### Table of mean nearest-neighbour distance and surface energy: films with (001) faces that contain silicon

I used VASP 6.6.1 with PBE to calculate the mean nearest-neighbour distance and surface energy of the 12 films with (001) faces that contain silicon in this table.

```
crystal        crystal structure    film  mean nearest-neighbour distance (Å)  surface energy (J/m²)
Ta3Si5Ge(001)                 C2   6.6 Å                               2.6267                   2.34
ZrTa2Si6(001)               C222  13.4 Å                               2.5965                   2.32
HfPtSi(001)                 Pnma  15.1 Å                               2.5644                   2.34
HfSi(001)                   Pnma   5.2 Å                               2.5591                   2.30
HfTiSi4(001)                P2/c   6.1 Å                               2.5101                   1.77
TiNiSi(001)               P4/nmm   6.2 Å                               2.4928                   1.77
TiPtSi(001)                 Pnma  14.8 Å                               2.4871                   2.25
HfPdSi(001)                 Pnma   3.8 Å                               2.4843                   2.15
RhSi(001)                  P2_13   7.1 Å                               2.4359                   1.36
NiRuSiGe(001)               P2_1   9.5 Å                               2.3741                   1.53
CeFeNiSi(001)               Cmcm   4.0 Å                               2.2502                   1.53
SiO2(001)               P4_32_12   7.1 Å                               1.5890                   1.90
```

Among the entries, 3 crystals contain nickel. Their mean surface energy is 1.61 J/m², while the others average 2.08 J/m². Sorting by surface energy roughly sorts by mean nearest-neighbour distance too, since higher surface energies tend to come with larger mean nearest-neighbour distances. An exception is SiO2(001): its surface energy is higher than that of RhSi(001) (1.90 J/m² against 1.36 J/m²), yet its mean nearest-neighbour distance is smaller (1.5890 Å against 2.4359 Å). HfPdSi(001) and HfTiSi4(001) also go against the trend: HfPdSi(001) has the higher surface energy (2.15 J/m² against 1.77 J/m²), yet its mean nearest-neighbour distance is smaller, 2.4843 Å against 2.5101 Å for HfTiSi4(001).